The table below lists the density of states near the Fermi level and density of 8 crystals that contain antimony, all calculated with PBE in VASP.

| crystal | structure | DOS within 0.2 eV of the Fermi level (states/eV per atom) | density (g/cm³) |
|---|---|---|---|
| Fe2Sb | P4/nmm | 0.80 | 8.1 |
| InAuSb2 | R3m | 0.66 | 7.0 |
| InSb | rock salt | 0.67 | 6.8 |
| Y4Sb2O | I4/mmm | 0.54 | 6.0 |
| Ga4BiSb3 | P-43m | 0.02 | 5.7 |
| In3B2Sb4P | R3m | 0.14 | 5.5 |
| Li4SiSnSb4 | Amm2 | 0.29 | 4.5 |
| Al3SbPN | Imm2 | 0.21 | 3.6 |

In general, a higher density goes along with a higher density of states near the Fermi level in this set. The tendency does not hold for every pair. Ga4BiSb3 has the higher density (5.7 g/cm³ against 4.5 g/cm³ for Li4SiSnSb4), yet its density of states near the Fermi level of 0.02 states/eV per atom is lower than that of Li4SiSnSb4, at 0.29 states/eV per atom. At one end of the range stands Fe2Sb, whose density of states near the Fermi level of 0.80 states/eV per atom is the highest in the table, and at the other end Ga4BiSb3, with 0.02 states/eV per atom.